## Mean nearest-neighbour distance, energy above the bulk and band gap in sheets that contain platinum from calculations

The table below gives the mean nearest-neighbour distance, energy above the bulk and band gap for 10 sheets that contain platinum. All numbers come from LDA calculations run in SIESTA 5.4.2.

| crystal | form | mean nearest-neighbour distance (Å) | energy above the bulk (J/m²) | band gap (eV) |
|---|---|---|---|---|
| PtTe | single layer | 2.6138 | 0.8 | 0.00 |
| HfPtTe2Se2 | 2 layers | 2.6077 | 0.4 | 0.00 |
| Pt3Te2Se4 | single layer | 2.5725 | 0.6 | 0.00 |
| Pt3Se5S | 2 layers | 2.4684 | 0.5 | 0.26 |
| PtSnSe2S2 | single layer | 2.4582 | 0.3 | 1.08 |
| Pt2TeS | single layer | 2.4558 | 0.7 | 0.00 |
| Pt2SnSe3S3 | 2 layers | 2.4404 | 0.4 | 0.58 |
| PtSnS4 | single layer | 2.4144 | 0.3 | 1.13 |
| PtSeS | single layer | 2.4142 | 0.5 | 1.38 |
| PdPtS4 | single layer | 2.3635 | 0.6 | 1.15 |

Of the crystals in the table, 4 contain tellurium. Their mean band gap is 0.00 eV. The mean band gap of all others is 0.93 eV. When the band gap is larger, the mean nearest-neighbour distance is usually smaller. Comparing Pt3Se5S and Pt2TeS shows an exception. The band gap is larger for Pt3Se5S (0.26 eV) than for Pt2TeS (0.00 eV). The mean nearest-neighbour distance, however, is larger for Pt3Se5S (2.4684 Å) than for Pt2TeS (2.4558 Å).